### Calculated electronic permittivity, effective electron mass and static permittivity of crystals that contain oxygen

Calculated values of electronic permittivity, effective electron mass and static permittivity for 12 crystals that contain oxygen are collected in the table. The calculations used PBEsol in VASP.

| crystal | structure | electronic relative permittivity | electron mass (mₑ) | static relative permittivity |
|---|---|---|---|---|
| HfZnO3 | R3c | 4.762 | 0.391 | 27.6 |
| MgSc2O4 | R3m | 4.139 | 0.810 | 20.4 |
| SiCO4 | C222_1 | 2.780 | 0.566 | 5.2 |
| ScInAg2O4 | P-3m1 | 5.879 | 0.379 | 11.3 |
| ZnBe3O4 | Amm2 | 3.358 | 0.463 | 8.2 |
| LiAlC2O6 | R-3 | 2.905 | 1.091 | 8.0 |
| Mg2ZnO3 | Immm | 3.790 | 0.295 | 13.7 |
| LiYO2 | P6_3/mmc | 3.474 | 0.493 | 20.0 |
| ThO2 | fluorite | 4.879 | 1.453 | 19.8 |
| SiGeO4 | P-42_1m | 3.892 | 0.347 | 12.4 |
| Sr2MgSO6 | Fm-3m | 3.792 | 0.421 | 14.3 |
| SnSiO4 | P2_1/c | 4.067 | 0.287 | 15.1 |

The effective electron mass does not follow the electronic permittivity in any clear way across these crystals. With 1.453 mₑ, ThO2 has the largest effective electron mass in the table, while SnSiO4 has the smallest, 0.287 mₑ. With an electronic permittivity of 4.139 and 4.067, MgSc2O4 and SnSiO4 are close, but their effective electron mass differs clearly, 0.810 mₑ against 0.287 mₑ.